Listed below are 7 crystals of three elements together with their volume per atom, lattice thermal conductivity at 300 K and density, as calculated in UPET 0.3.1 at the PET-OMat-S+D3(BJ) level. Bear in mind that the mean atomic mass is a property of the formula alone and not an output of the calculations.

\begin{tabular}{lrrrrr}
\hline
crystal & structure & mean atomic mass (u) & volume per atom (Å³) & lattice thermal conductivity at 300 K (W/(m K)) & density (g/cm³) \\
\hline
Rb2PtTe2 & Immm & 124.24 & 34.123 & 2 & 6.05 \\
Rb2PtS2 & Immm & 86.03 & 25.779 & 3 & 5.54 \\
BaCd2P2 & P-3m1 & 84.82 & 25.123 & 5 & 5.61 \\
LaSCl & P4/nmm & 68.81 & 23.113 & 3 & 4.94 \\
CaMg2N2 & P-3m1 & 23.34 & 12.920 & 16 & 3.00 \\
ScAlN2 & R3m & 24.99 & 12.364 & 81 & 3.36 \\
ZnAl2O4 & spinel & 26.19 & 9.576 & 26 & 4.54 \\
\hline
\end{tabular}

As a general trend, a crystal with a higher mean atomic mass tends to have a higher density too. The trend does not hold for Rb2PtS2 and BaCd2P2. Although the mean atomic mass of Rb2PtS2 is higher (86.03 u against 84.82 u), its density of 5.54 g/cm³ is lower than the 5.61 g/cm³ of BaCd2P2. Recall that density equals mean atomic mass over volume per atom. For a mass in u and a volume in Å³, the factor 1.6605 converts the result to g/cm³. The highest density in the table belongs to Rb2PtTe2, at 6.05 g/cm³, and the lowest to CaMg2N2, at 3.00 g/cm³.